To get a feel for how such data can be read, we start from a table of 6 films with (11-20) faces. Their ionisation energy, minimum direct gap and electron affinity were calculated with HISS in the unnamed code. The structures used here were not relaxed with the same method but had been relaxed beforehand with r2SCAN.

| crystal | crystal structure | film | ionisation energy (eV) | minimum direct gap (eV) | electron affinity (eV) |
|---|---|---|---|---|---|
| ZnMoN2(11-20) | P6_3/mmc | 5.8 Å | 4.43 | 1.09 | 3.349 |
| PbTe(11-20) | NiAs type | 9.0 Å | 4.97 | 1.64 | 3.801 |
| MgZn2N2(11-20) | P-3m1 | 9.9 Å | 5.21 | 2.12 | 3.091 |
| Ga4BSb2As3(11-20) | R3m | 4.0 Å | 5.75 | 2.39 | 3.568 |
| Al3GaP2N2(11-20) | P3m1 | 5.2 Å | 6.18 | 2.72 | 3.549 |
| GaInF6(11-20) | R-3 | 10.3 Å | 12.25 | 6.84 | 5.415 |

If we sort the table by minimum direct gap, GaInF6(11-20) comes out on top with 6.84 eV, and ZnMoN2(11-20) sits at the bottom with 1.09 eV. In this table the ionisation energy and the minimum direct gap rank the crystals identically, with no exceptions at all.